Minimum direct gaps across crystals of space group C2 that contain tin

Table entries give the minimum direct gaps for 9 crystals of space group C2 that contain tin. These values come from PBEsol calculations carried out in VASP 6.6.1. The mean atomic mass is not a calculated result. It follows directly from the chemical formula.

```
crystal,mean atomic mass (u),minimum direct gap (eV)
ZrHfSn2Se8,95,0.84
HfSn3Se2S6,74,0.24
Si6Ge7Sn,57,0.85
Zn2SnO3,50,0.62
SiSnS4,46,1.63
ZrSnO4,46,2.70
Si2Ge3SnN8,36,2.05
Ti4GeSnO12,32,3.57
SnC2O6,27,3.24
```

In general, the mean atomic mass falls as the minimum direct gap rises, though not in every case. The tendency does not hold for ZrHfSn2Se8 and HfSn3Se2S6. Of the two, ZrHfSn2Se8 has the larger minimum direct gap, at 0.84 eV compared with 0.24 eV. Its mean atomic mass, however, is higher: 95 u compared with 74 u. The minimum direct gap ranges from 0.24 eV for HfSn3Se2S6 to 3.57 eV for Ti4GeSnO12. The minimum direct gap hardly separates ZrHfSn2Se8 (0.84 eV) from Si6Ge7Sn (0.85 eV). The mean atomic mass does, with 95 u against 57 u. Among the 4 entries that contain oxygen, the mean minimum direct gap is 2.53 eV. Among the other entries, it is 1.12 eV.